This table gives calculated values of the mean nearest-neighbour distance and density for 7 crystals of space group R3m. The calculations used MACE-MPA-0 as implemented in MACE. The mean atomic mass in the table is not a result of the calculations but follows directly from the chemical formula. Not all of these crystals have necessarily been made. Such calculations cannot tell which can be, and some exist only on paper.

| crystal | mean atomic mass (u) | mean nearest-neighbour distance (Å) | density (g/cm³) |
|---|---|---|---|
| GaAg3Au3Sb | 138.25 | 2.84 | 12.10 |
| NbGaC2 | 46.66 | 2.05 | 5.73 |
| Al2Ga3As3P2 | 54.98 | 2.42 | 4.09 |
| ScSbO3 | 42.94 | 2.05 | 4.63 |
| AlIn3P4 | 61.92 | 2.50 | 4.10 |
| Sr4GeTe4Se | 101.25 | 3.22 | 4.87 |
| AlGaBi2 | 128.67 | 2.77 | 6.51 |

On the whole, the mean nearest-neighbour distance and the mean atomic mass rise together: where the mean nearest-neighbour distance is larger, the mean atomic mass is mostly higher too. The trend does not hold everywhere. Compared with GaAg3Au3Sb, Sr4GeTe4Se has a larger mean nearest-neighbour distance (3.22 Å against 2.84 Å), but its mean atomic mass is lower (101.25 u against 138.25 u).